Sheets that contain sulfur: calculated electron affinity, minimum direct gap and ionisation energy

Calculated electron affinity, minimum direct gap and ionisation energy are given below for 11 sheets that contain sulfur. All values were obtained with HSE03 using VASP. The crystal structures were relaxed beforehand with PBE+D3(BJ).

| crystal | form | electron affinity (eV) | minimum direct gap (eV) | ionisation energy (eV) |
|---|---|---|---|---|
| ZrSnS4 | 2 layers | 6.22 | 1.58 | 7.053 |
| InS | single layer | 4.21 | 2.70 | 6.834 |
| Al2SeS | single layer | 3.82 | 3.31 | 6.483 |
| GaS | turned 180°, S over a hollow | 3.70 | 2.91 | 6.347 |
| GeSnSe2S2 | single layer | 5.47 | 0.89 | 6.221 |
| GeSeS | 2 layers | 5.86 | 1.00 | 6.201 |
| HfSeS | 4 layers | 5.00 | 2.13 | 6.115 |
| WS2 | single layer | 3.71 | 2.26 | 5.965 |
| TiS2 | single layer | 5.55 | 0.96 | 5.964 |
| GaInSeS | 4 layers | 4.48 | 1.49 | 5.923 |
| PtS2 | 3 layers | 4.80 | 1.60 | 5.756 |

Of the crystals listed, ZrSnS4 has the largest electron affinity (6.22 eV) and GaS the smallest (3.70 eV). Crystals with a larger electron affinity generally have a smaller minimum direct gap, though not without exception. ZrSnS4 does not follow this pattern: its electron affinity is larger than that of GeSnSe2S2 (6.22 eV against 5.47 eV), yet its minimum direct gap is larger (1.58 eV against 0.89 eV). The same departure is seen for HfSeS relative to GaInSeS, where HfSeS has the larger electron affinity (5.00 eV against 4.48 eV) and yet a minimum direct gap that is larger (2.13 eV versus 1.49 eV).